Computed band gap and bulk modulus across crystals that contain bromine

The table below lists the band gap and bulk modulus of 7 crystals that contain bromine, all calculated with LDA in Quantum ESPRESSO 7.5.

| crystal | structure | band gap (eV) | bulk modulus (GPa) |
|---|---|---|---|
| CuBr | rock salt | 0.0 | 79.7 |
| AuBr | rock salt | 0.0 | 79.4 |
| AgBr | rock salt | 0.4 | 63.8 |
| SrCaBrN | P2/m | 1.8 | 61.3 |
| Ca2PBr | R-3m | 1.2 | 42.9 |
| LiBr | rock salt | 5.1 | 33.5 |
| Li4IBr3 | Pm-3m | 4.8 | 30.9 |

The bulk modulus ranges from 30.9 GPa for Li4IBr3 up to 79.7 GPa for CuBr. On the whole, the bulk modulus and the band gap move in opposite directions: a higher bulk modulus tends to come with a smaller band gap. SrCaBrN and Ca2PBr do not follow this. The bulk modulus of SrCaBrN is higher (61.3 GPa versus 42.9 GPa), but its band gap of 1.8 eV is larger than the 1.2 eV of Ca2PBr. Here is a series where one element moves down its group: CuBr 79.7 GPa, AgBr 63.8 GPa, AuBr 79.4 GPa. The bulk modulus goes up at some steps and down at others.